**Results for crystals of two elements: mean nearest-neighbour distance and formation energy**

Calculations with revPBE in SIESTA 5.4.2 yield the mean nearest-neighbour distance and formation energy of 10 crystals of two elements, which the table collects. The column of mean atomic mass follows from the chemical formula and was not calculated.

| crystal | structure | mean atomic mass (u) | mean nearest-neighbour distance (Å) | formation energy (eV/atom) |
|---|---|---|---|---|
| SrO2 | Cmcm | 39.87 | 1.8760 | −1.98 |
| MoO3 | ReO3 type | 35.99 | 1.9168 | −1.83 |
| Ti2N | rutile | 36.58 | 2.0914 | −1.36 |
| ZnS | P3m1 | 48.72 | 2.3969 | −0.73 |
| ZnSe | zinc blende | 72.18 | 2.5321 | −0.68 |
| IrS2 | Pnnm | 85.45 | 2.3767 | −0.26 |
| LiCd3 | P6_3/mmc | 86.04 | 2.9937 | −0.20 |
| LiAg3 | P6_3/mmc | 82.64 | 2.8893 | −0.14 |
| LiAl3 | P6_3/mmc | 21.97 | 2.8495 | −0.08 |
| SiSn | Imm2 | 73.40 | 2.5808 | 0.17 |

No crystal here exceeds LiCd3 in mean nearest-neighbour distance, and none falls below SrO2. On the whole, a larger mean nearest-neighbour distance goes with a higher formation energy. Compare LiCd3 and SiSn: the first has the larger mean nearest-neighbour distance, 2.9937 Å against 2.5808 Å, but its formation energy is lower, −0.20 eV/atom against 0.17 eV/atom.